# Calculated lattice parameter b, maximum zone-centre phonon frequency without LO shift, volume per atom and lattice parameter c for crystals of space group P2/c

Lattice parameter b, maximum zone-centre phonon frequency without LO shift, volume per atom and lattice parameter c were calculated for 7 crystals of space group P2/c with PBEsol in Quantum ESPRESSO 7.5 and are collected below.

```
crystal,b (Å),"max. phonon at Γ, no LO shift (cm⁻¹)",volume per atom (Å³),c (Å)
MgWO4,5.6738,904.27,10.890,4.92
ZnWO4,5.7149,885.41,10.931,4.92
NbAlO4,5.4484,830.21,10.038,4.87
TaInO4,5.7962,807.22,12.037,5.16
ScNbO4,5.6619,805.75,11.499,5.07
YNbO4,5.3961,795.87,12.027,5.28
NbInO4,5.7874,789.11,11.998,5.14
```

Crystals with a higher maximum zone-centre phonon frequency without LO shift mostly have a smaller lattice parameter c. Counterexample: maximum zone-centre phonon frequency without LO shift of MgWO4 is higher than that of NbAlO4 (904.27 cm⁻¹, 830.21 cm⁻¹), yet the lattice parameter c of MgWO4 is larger (4.92 Å, 4.87 Å). Of all entries, MgWO4 has the highest maximum zone-centre phonon frequency without LO shift and NbInO4 the lowest (904.27 cm⁻¹ and 789.11 cm⁻¹).